Below are minimum direct gap, electron affinity and ionisation energy for 7 films with (100) faces. These are calculated values, obtained with HSE06@PBE in GPAW. All structures had first been relaxed using PBEsol.

| crystal | crystal structure | film | minimum direct gap (eV) | electron affinity (eV) | ionisation energy (eV) |
|---|---|---|---|---|---|
| BeO(100) | P4_2/mnm | 11.5 Å | 7.4 | 0.875 | 8.264 |
| CdHgS2(100) | Pmn2_1 | 8.3 Å | 2.2 | 4.285 | 6.521 |
| Al5As3P2(100) | Imm2 | 4.0 Å | 2.8 | 3.470 | 6.243 |
| K2PtH4(100) | I4/mmm | 11.3 Å | 3.8 | 2.098 | 5.840 |
| Al2InAsP2(100) | Imm2 | 6.0 Å | 1.4 | 4.719 | 5.838 |
| Cd3Te2Se(100) | Imm2 | 6.8 Å | 2.2 | 3.556 | 5.798 |
| RbTlO(100) | P4/nmm | 5.1 Å | 2.4 | 2.330 | 4.294 |

Where the minimum direct gap is larger, the electron affinity is mostly smaller. The tendency does not hold for Al5As3P2(100) and RbTlO(100). Here Al5As3P2(100) has the larger minimum direct gap, 2.8 eV against 2.4 eV, but a larger electron affinity, 3.470 eV against 2.330 eV. The largest electron affinity is found for Al2InAsP2(100), with 4.719 eV. The smallest is found for BeO(100), with 0.875 eV.